# Crystals of four elements: effective electron mass, density, effective hole mass and minimum direct gap

Below are 9 crystals of four elements. Their effective electron mass, density, effective hole mass and minimum direct gap come from calculations with revPBE in VASP.

```
crystal            electron mass (mₑ)  density (g/cm³)  hole mass (mₑ)  minimum direct gap (eV)
Sr2HfPbO6 (Fm-3m)                0.31             7.19            1.31                     2.13
Sr2HfGeO6 (Fm-3m)                0.37             6.73            1.20                     4.02
Sr2HfSnO6 (Fm-3m)                0.34             6.61            1.24                     3.65
GePb2SeS2 (P3m1)                 0.22             6.54            0.22                     0.67
MgPb2SeS2 (P3m1)                 0.28             6.33            0.24                     0.88
Sr2ZrHfO6 (Fm-3m)                0.52             6.15            1.31                     3.50
YSc2GaN4 (I4/mmm)                0.33             5.15            0.40                     0.60
YSc2AlN4 (I4/mmm)                0.27             4.55            0.37                     0.46
AlBAsN (R3m)                     0.36             4.11            0.30                     0.56
```

- In the table, the density ranges from 4.11 g/cm³ for AlBAsN to 7.19 g/cm³ for Sr2HfPbO6. So Sr2HfPbO6 has the highest density and AlBAsN the lowest density.
- The density and the minimum direct gap tend to rise together. A crystal with a higher density usually has a larger minimum direct gap too.
- The trend does not hold for Sr2HfPbO6 and Sr2HfSnO6. Sr2HfPbO6 has a density of 7.19 g/cm³ and Sr2HfSnO6 one of 6.61 g/cm³. Still, the minimum direct gap of Sr2HfPbO6 is smaller: 2.13 eV against 3.65 eV.
- GePb2SeS2 and Sr2ZrHfO6 do not follow the trend either. The minimum direct gap of GePb2SeS2 (0.67 eV) is smaller than the minimum direct gap of Sr2ZrHfO6 (3.50 eV). This is even though the density of GePb2SeS2 (6.54 g/cm³) is higher than that of Sr2ZrHfO6 (6.15 g/cm³).
- In the series Sr2HfGeO6 6.73 g/cm³, Sr2HfSnO6 6.61 g/cm³, Sr2HfPbO6 7.19 g/cm³, one element moves down its group. The density does not change in one direction only.